This covers 13 crystals that contain iron. The longitudinal speed of sound and minimum optical phonon frequency in the table were all obtained from PET-OMat-S calculations in UPET.

```json
[
  {"crystal": "MnFeGe4", "structure": "I422", "longitudinal speed of sound (km/s)": 5.12, "min. optical phonon at Γ (cm⁻¹)": 126},
  {"crystal": "ZnFeTe2", "structure": "P-3m1", "longitudinal speed of sound (km/s)": 3.69, "min. optical phonon at Γ (cm⁻¹)": 94},
  {"crystal": "MnFeCo", "structure": "P3m1", "longitudinal speed of sound (km/s)": 6.22, "min. optical phonon at Γ (cm⁻¹)": 139},
  {"crystal": "Fe2Co3Pd3", "structure": "P4mm", "longitudinal speed of sound (km/s)": 4.83, "min. optical phonon at Γ (cm⁻¹)": 111},
  {"crystal": "Al3GaFe2", "structure": "C2", "longitudinal speed of sound (km/s)": 5.96, "min. optical phonon at Γ (cm⁻¹)": 107},
  {"crystal": "Sc2FeSe4", "structure": "spinel", "longitudinal speed of sound (km/s)": 4.23, "min. optical phonon at Γ (cm⁻¹)": 58},
  {"crystal": "LaFe2SbO6", "structure": "R3", "longitudinal speed of sound (km/s)": 5.14, "min. optical phonon at Γ (cm⁻¹)": 63},
  {"crystal": "Fe2TeC", "structure": "Pmc2_1", "longitudinal speed of sound (km/s)": 4.64, "min. optical phonon at Γ (cm⁻¹)": 62},
  {"crystal": "Fe2Ni3", "structure": "C2/m", "longitudinal speed of sound (km/s)": 5.46, "min. optical phonon at Γ (cm⁻¹)": 145},
  {"crystal": "Fe2Ni3Pt3", "structure": "P4mm", "longitudinal speed of sound (km/s)": 4.31, "min. optical phonon at Γ (cm⁻¹)": 95},
  {"crystal": "Mn3Fe2", "structure": "I4/mmm", "longitudinal speed of sound (km/s)": 5.79, "min. optical phonon at Γ (cm⁻¹)": 160},
  {"crystal": "MnFe2Co3Ni2", "structure": "Pmmm", "longitudinal speed of sound (km/s)": 5.21, "min. optical phonon at Γ (cm⁻¹)": 147},
  {"crystal": "MnFePt6", "structure": "Fm-3m", "longitudinal speed of sound (km/s)": 4.16, "min. optical phonon at Γ (cm⁻¹)": 60}
]
```

Going up in longitudinal speed of sound, the minimum optical phonon frequency mostly goes up as well: a higher longitudinal speed of sound tends to come with a higher minimum optical phonon frequency. It doesn't hold for Al3GaFe2 and MnFe2Co3Ni2. With 5.96 km/s against 5.21 km/s, Al3GaFe2 has the higher longitudinal speed of sound of the two, yet its minimum optical phonon frequency (107 cm⁻¹) is lower than that of MnFe2Co3Ni2 (147 cm⁻¹). MnFeCo also goes against the trend when compared with Mn3Fe2. Its longitudinal speed of sound is higher at 6.22 km/s against 5.79 km/s, while its minimum optical phonon frequency is lower at 139 cm⁻¹ against 160 cm⁻¹. LaFe2SbO6 and MnFe2Co3Ni2 have nearly the same longitudinal speed of sound (5.14 km/s and 5.21 km/s), but clearly different values of minimum optical phonon frequency: 63 cm⁻¹ and 147 cm⁻¹. MnFeCo has the highest longitudinal speed of sound in the table (6.22 km/s), and ZnFeTe2 has the lowest longitudinal speed of sound (3.69 km/s).